# Table of elastic constant C11 and elastic constant C12 for crystals of space group P-3m1

In the table, 9 crystals of space group P-3m1 are given with their elastic constant C11 and elastic constant C12, which were obtained from r2SCAN calculations in VASP. The mean atomic mass is not a calculated result but follows from the formula.

| crystal | C11 (GPa) | mean atomic mass (u) | C12 (GPa) |
|---|---|---|---|
| YbMg2Sb2 | 91.36 | 93.0 | 30.3 |
| SrCd2Bi2 | 69.00 | 146.1 | 27.2 |
| AlGa2N3 | 549.12 | 34.7 | 130.1 |
| YBiO3 | 216.75 | 69.2 | 138.9 |
| Hf2TeN2 | 265.45 | 102.5 | 129.9 |
| SrCd2P2 | 120.57 | 74.9 | 36.4 |
| Sc2AlN3 | 457.53 | 26.5 | 129.3 |
| ZrTaC2 | 546.74 | 74.0 | 142.5 |
| Bi2O3 | 193.18 | 93.2 | 124.1 |

Of all crystals in the table, SrCd2Bi2 has the lowest elastic constant C12 (27.2 GPa) and ZrTaC2 the highest (142.5 GPa). When the crystals are compared by elastic constant C12, those with the higher values are mostly found to have a higher elastic constant C11 too. An exception is found for YBiO3 and Sc2AlN3: the elastic constant C12 of YBiO3 is higher (138.9 GPa against 129.3 GPa), yet its elastic constant C11 is lower (216.75 GPa against 457.53 GPa). AlGa2N3 and Hf2TeN2 are almost alike in elastic constant C12 (130.1 GPa, 129.9 GPa) but clearly apart in elastic constant C11 (549.12 GPa, 265.45 GPa). Averaged over the 3 crystals that contain nitrogen, the elastic constant C12 is 129.8 GPa. For the remaining crystals, the average is 83.2 GPa.